## Gap between filled and empty levels and maximum atomic spin moment across point defects in crystals that contain nitrogen

For 7 point defects in crystals that contain nitrogen we calculated the gap between filled and empty levels and maximum atomic spin moment with PBEsol in VASP 6.6.1, and the table collects those values. We took the structures as relaxed with PBE and then ran the calculations on them.

| crystal | crystal structure | defect | gap between filled and empty levels (eV) | max. spin moment of an atom (μB) |
|---|---|---|---|---|
| Si3N4 | I-43d | C-doped, cell of 28 atoms | 0.75 | 0.338 |
| BN | – | Se-doped, sheet, cell of 32 atoms | 0.44 | 0.089 |
| GaAlN2 | Cm | Ga interstitial, cell of 49 atoms | 0.17 | 0.210 |
| Al2InN3 | Cm | In vacancy (site 2 of 2), cell of 35 atoms | 0.09 | 0.424 |
| Sn3N4 | P6_3/m | C-doped, cell of 28 atoms | 0.02 | 0.367 |
| GaIn3N4 | P3m1 | In vacancy (site 2 of 3), cell of 31 atoms | 0.00 | 0.465 |
| AlGa2In3N6 | P3m1 | In vacancy (site 1 of 3), cell of 35 atoms | 0.00 | 0.488 |

Among these crystals, the In vacancy in AlGa2In3N6 has the largest maximum atomic spin moment, 0.488 μB, while Se-doped BN has the smallest, 0.089 μB. If you sort by gap between filled and empty levels, the maximum atomic spin moment mostly goes down, so a larger gap between filled and empty levels tends to come with a smaller maximum atomic spin moment. If you compare C-doped Si3N4 with Se-doped BN, it goes against the trend. C-doped Si3N4 has the larger gap between filled and empty levels (0.75 eV against 0.44 eV), and still its maximum atomic spin moment (0.338 μB) is larger than that of Se-doped BN (0.089 μB). For the maximum atomic spin moment, the 3 crystals that contain indium give a mean of 0.459 μB, and all the others a mean of 0.251 μB.